Calculated formation energy and Poisson's ratio for crystals of space group Pm that contain germanium

For 13 crystals of space group Pm that contain germanium, we calculated the formation energy and Poisson's ratio with MACE-MPA-0 in MACE 0.3.16, and the results are listed in the table. Not every crystal in this list is necessarily one that can be made. Calculations like these do not decide that, and some of the crystals exist only on paper.

| crystal | formation energy (eV/atom) | Poisson's ratio |
|---|---|---|
| ZnCd2CuGe2O8 | -1.3690 | 0.284 |
| ZrHfGe2O8 | -2.6244 | 0.292 |
| BaZrAl4SiGe3 | -0.2286 | 0.312 |
| Ni4Pt4Si5Ge3 | -0.5135 | 0.321 |
| Pd3PtSi3Ge | -0.5627 | 0.326 |
| NiPt3Si3Ge | -0.5809 | 0.329 |
| Ni2Pd2SiGe3 | -0.4028 | 0.333 |
| Pd4SiGe3 | -0.4763 | 0.333 |
| CoPt3Si2Ge2 | -0.5388 | 0.336 |
| NiPd3Ge4 | -0.4048 | 0.340 |
| PdPtSiGe | -0.5416 | 0.340 |
| Pd2PtRuGe4 | -0.4254 | 0.341 |
| Ti5Ni4Pt4Ge3 | -0.5915 | 0.378 |

The highest formation energy in the table belongs to BaZrAl4SiGe3, at -0.2286 eV/atom, and the lowest to ZrHfGe2O8, at -2.6244 eV/atom. If you look for a link between Poisson's ratio and formation energy in these data, you will not find a clear one. Among the crystals that contain silicon, of which there are 8, the formation energy averages -0.4806 eV/atom. The rest of the table averages -1.0830 eV/atom.